# Results on density, formation energy and mean nearest-neighbour distance for crystals that contain scandium

Calculations with GPAW 26.7.0 at the PBEsol level have now been completed for 15 crystals that contain scandium, and the table gives their density, formation energy and mean nearest-neighbour distance. Mean atomic masses were taken from the formulas, not from the calculations.

| crystal | structure | density (g/cm³) | mean atomic mass (u) | formation energy (eV/atom) | mean nearest-neighbour distance (Å) |
|---|---|---|---|---|---|
| ScV | CsCl type | 4.252 | 48 | 0.3859 | 2.897 |
| ScCd2Ru | Heusler | 8.708 | 93 | -0.0213 | 2.843 |
| ScRh6Se2C2 | Pm | 9.117 | 77 | -0.1374 | 2.126 |
| RbScH4 | I-4m2 | 2.382 | 22 | -0.1491 | 2.057 |
| ScNi3 | Cu3Au type | 7.523 | 55 | -0.4110 | 2.584 |
| Sc2GeTe4 | I-4m2 | 5.743 | 96 | -0.8184 | 2.879 |
| ScHf4AlN2 | P-6m2 | 10.314 | 102 | -1.0541 | 2.440 |
| ScZr4AlN2 | P-6m2 | 5.698 | 58 | -1.0989 | 2.462 |
| NaSc2AgSe4 | P4/mmm | 5.389 | 67 | -1.1834 | 2.724 |
| YSc2N3 | P-3m1 | 5.033 | 37 | -1.9630 | 2.283 |
| Y2Sc5N7 | C2/m | 4.936 | 36 | -1.9721 | 2.232 |
| ScTa2VO8 | Imm2 | 7.112 | 49 | -2.9032 | 1.975 |
| KScTi2O6 | Pmm2 | 3.726 | 28 | -3.0212 | 1.947 |
| Sc2InF9 | Cmmm | 3.108 | 31 | -3.4716 | 2.014 |
| LuY2ScO6 | Cm | 5.933 | 49 | -3.5263 | 2.124 |

As a rule, a larger mean nearest-neighbour distance goes along with a higher formation energy in this table. Against this trend, NaSc2AgSe4 has a larger mean nearest-neighbour distance than ScRh6Se2C2 (2.724 Å and 2.126 Å), but its formation energy of -1.1834 eV/atom is lower than the -0.1374 eV/atom of ScRh6Se2C2.